Listed below are the formation energy, lattice parameter a, Poisson's ratio and transverse speed of sound of 9 crystals of space group Pm-3m that contain selenium. The values were calculated with UPET at the PET-MAD-S 1.6 level.

| crystal | formation energy (eV/atom) | a (Å) | Poisson's ratio | transverse speed of sound (km/s) |
|---|---|---|---|---|
| Ba3GeSe4 | −1.738 | 6.4582 | 0.2665 | 2.2 |
| Sn4Te3Se | −0.295 | 6.3064 | 0.2764 | 1.9 |
| Sr3GeSe4 | −1.793 | 6.1519 | 0.2370 | 2.6 |
| GePb3Se4 | −0.502 | 6.0780 | 0.2875 | 1.8 |
| Ca4TeSe3 | −2.196 | 6.0619 | 0.2186 | 2.9 |
| Ca3SnSe4 | −1.845 | 5.9627 | 0.2474 | 2.7 |
| Ca3GeSe4 | −1.772 | 5.8876 | 0.2330 | 2.8 |
| In4Se3S | −0.555 | 5.8148 | 0.3171 | 1.9 |
| In4SeS3 | −0.566 | 5.7009 | 0.3143 | 2.0 |

As a general tendency, crystals whose formation energy is higher have a lower transverse speed of sound. This tendency is not followed by Sn4Te3Se and GePb3Se4. Although the formation energy of Sn4Te3Se is higher (−0.295 eV/atom against −0.502 eV/atom), its transverse speed of sound of 1.9 km/s is higher than the 1.8 km/s of GePb3Se4.